# Surface energy and work function of films with (110) faces

Here the surface energy and work function of 12 films with (110) faces are shown. Each value was calculated in VASP 6.6.1, with PBEsol as the method.

```
crystal,crystal structure,film,surface energy (J/m²),work function (eV)
MgSc(110),CsCl type,5.0 Å,1.06,3.51
YScAs2(110),P4/mmm,5.6 Å,0.75,4.02
Ta5As4(110),I4/m,6.9 Å,1.15,4.03
HfTiSi4(110),F222,6.3 Å,2.37,4.06
InAu(110),P4/mmm,15.6 Å,0.48,4.34
Nb(110),bcc,9.2 Å,2.29,4.62
TiAlCoRh(110),P4mm,4.2 Å,1.99,4.64
Al4CuAu(110),Cmme,4.4 Å,1.14,4.64
Ta(110),bcc,4.6 Å,2.63,4.70
HgRu2Si(110),P4/mmm,6.2 Å,1.72,4.82
SrB6(110),Pm-3m,8.8 Å,3.04,4.92
Ni2Mo(110),Immm,10.5 Å,2.58,5.02
```

- The largest work function in the table is found for Ni2Mo(110) (5.02 eV), and the smallest work function for MgSc(110) (3.51 eV).
- As a rule, crystals with a larger work function are seen to have a higher surface energy as well, although there are exceptions.
- An exception to this tendency is formed by Al4CuAu(110) and HfTiSi4(110). The work function of Al4CuAu(110) is larger (4.64 eV against 4.06 eV), yet its surface energy (1.14 J/m²) is lower than that of HfTiSi4(110) (2.37 J/m²).